### Computed distance to the site's neighbours, substitution energy and change in volume per atom of selected point defects in crystals that contain sulfur

Using VASP with optPBE-vdW, the distance to the site's neighbours, substitution energy and change in volume per atom of 6 point defects in crystals that contain sulfur were calculated, and they are listed in the following table.

| crystal | crystal structure | defect | mean distance to neighbours (Å) | substitution energy (eV) | change in volume (%) |
|---|---|---|---|---|---|
| MgCu2SiS4 | Pmn2_1 | In-doped, cell of 32 atoms | 2.475 | 0.93 | 3.0 |
| Hf2PtS6 | P-3m1 | As-doped, cell of 36 atoms | 2.696 | 2.92 | −0.5 |
| SiS2 | CdI2 type | V-doped, cell of 27 atoms | 2.388 | −0.45 | 0.4 |
| Sn2Sb2Te4S | P-3m1 | Br-doped, cell of 36 atoms | 3.272 | −0.47 | 0.6 |
| CuIrGeS4 | Imma | Al-doped, cell of 28 atoms | 2.419 | −1.64 | −0.3 |
| GeS2 | P4_2/nmc | Te-doped, cell of 24 atoms | 2.595 | 0.95 | 3.3 |

For these crystals, knowing the substitution energy says little about the change in volume per atom. Among these crystals, the change in volume per atom is largest for Te-doped GeS2 (3.3 %) and smallest for As-doped Hf2PtS6 (−0.5 %). The defect energies are for neutral defects, with atoms exchanged with the pure elements.